Results for crystals that contain calcium: band gaps

The table lists band gaps for 19 crystals that contain calcium, calculated with WC in GPAW 26.7.0. Structures used here come from an earlier relaxation with r2SCAN. The mean atomic mass follows directly from the composition and is not a calculation result. WC usually underestimates band gaps relative to measurement.

| crystal | structure | band gap (eV) | mean atomic mass (u) |
|---|---|---|---|
| CaBi2 | Cmcm | 0.00 | 153 |
| Ca3Hf3Pb2C2 | P-4m2 | 0.00 | 109 |
| SrCaNi8Sn4 | I422 | 0.00 | 77 |
| CaCuSb | P6_3/mmc | 0.00 | 75 |
| Ca4AlBi | P4mm | 0.00 | 66 |
| CaGe2 | rutile | 0.00 | 62 |
| Ca4SbAs | I4mm | 0.00 | 59 |
| Ba2CaWO6 | I4/m | 2.88 | 59 |
| CaSn2PbO6 | Pmm2 | 1.38 | 58 |
| CaSn2PbO6 | P4/mmm | 1.56 | 58 |
| Sr2CaWO6 | I4/m | 3.02 | 50 |
| CaFeAsF | P4/nmm | 0.00 | 47 |
| SrCaTaGaO6 | I-4 | 4.19 | 47 |
| CaZn2P2 | P-3m1 | 0.76 | 47 |
| SrCaSn2O6 | P4/mmm | 1.50 | 46 |
| SrCaGaSbO6 | I-4 | 1.89 | 42 |
| Ba2CaB2O6 | R-3m | 4.20 | 39 |
| Ba2SrCaTi4O12 | I4mm | 1.79 | 39 |
| CaCl2 | rutile | 5.20 | 37 |

The data show a tendency for band gap to decrease as mean atomic mass increases: entries with a higher mean atomic mass mostly have a smaller band gap. Compared with CaFeAsF, Ba2CaWO6 has a higher mean atomic mass (59 u against 47 u) but a larger band gap (2.88 eV against 0.00 eV), contrary to the tendency. Separating the 9 crystals that contain oxygen from the others gives mean band gaps of 2.49 eV and 0.60 eV, respectively.